The table below lists the band gap, mean nearest-neighbour distance and electron affinity of 10 films that contain oxygen, all calculated with LDA in Quantum ESPRESSO 7.5.

```
crystal         crystal structure                    film  band gap (eV)  mean nearest-neighbour distance (Å)  electron affinity (eV)
Li2HfO3(100)                 C2/m                  14.0 Å          4.161                                1.972                    2.12
LiNbO3(0001)                  R-3                  18.5 Å          3.977                                1.914                    3.02
ZrHfO4(010)                    Pc                  10.0 Å          3.475                                2.043                    3.91
HfO2(100)                       –  9 Å, Hf at the surface          3.259                                2.040                    2.08
MgO(110)                        –  8 Å, Mg at the surface          2.862                                1.908                    2.89
WPbO4(001)                 I4_1/a                   8.7 Å          2.717                                1.906                    4.24
SiSe2O6(010)               P2_1/c                   6.5 Å          2.482                                1.753                    4.81
TiO2(001)                P4_2/mnm                   4.4 Å          1.427                                1.848                    4.21
AlInCu2O4(010)               C2/m                   6.0 Å          0.520                                1.838                    4.47
Cu3AgO2(110)                 Cmce                   8.7 Å          0.263                                1.878                    5.54
```

The electron affinity is largest for Cu3AgO2(110) (5.54 eV) and smallest for HfO2(100) (2.08 eV). The band gap and the electron affinity broadly move in opposite directions: a larger band gap usually comes with a smaller electron affinity. LiNbO3(0001) and HfO2(100) go against this tendency: with a band gap of 3.977 eV, LiNbO3(0001) exceeds HfO2(100) (3.259 eV) in this respect, yet its electron affinity, 3.02 eV, is larger than that of HfO2(100), 2.08 eV.